Calculations with EAM in LAMMPS 22 Jul 2025 were carried out for 6 crystals of space group P4/nmm that contain platinum. The resulting lattice parameter a and density are summarized in the table. No calculation is required for the mean atomic mass, which is determined by the formula.

| crystal | mean atomic mass (u) | a (Å) | density (g/cm³) |
|---|---|---|---|
| AuPt | 196.03 | 2.786 | 20.131 |
| AgPt | 151.48 | 2.762 | 15.961 |
| PdPt | 150.75 | 2.760 | 16.870 |
| CoNiPt4 | 149.66 | 2.706 | 18.378 |
| CoPt | 127.01 | 2.695 | 16.323 |
| CoNiPt | 104.24 | 2.622 | 14.398 |

No crystal is out of place: the sequence by mean atomic mass and the sequence by lattice parameter a are identical.